This table covers 8 crystals of space group Fmm2. Its columns give the lattice parameter a and formation energy, computed with PBE+D3 using CP2K.

| crystal | a (Å) | formation energy (eV/atom) |
|---|---|---|
| InB6Sb7 | 7.380 | 0.889 |
| InB6P7 | 7.266 | 0.115 |
| Cu3SbP2Cl2 | 6.530 | -0.107 |
| Cu3AsP2Cl2 | 6.705 | -0.110 |
| Li2Ag2Sn2Sb3As | 9.194 | -0.124 |
| Cu3BiP2Cl2 | 6.375 | -0.147 |
| Li2Ag2Sn2SbAs3 | 8.905 | -0.160 |
| InB6N7 | 6.718 | -0.864 |

The formation energy and the lattice parameter a do not track each other here. Knowing one tells you little about the other. 3 of the crystals contain arsenic. Their average lattice parameter a comes to 8.268 Å. The other crystals average 6.854 Å.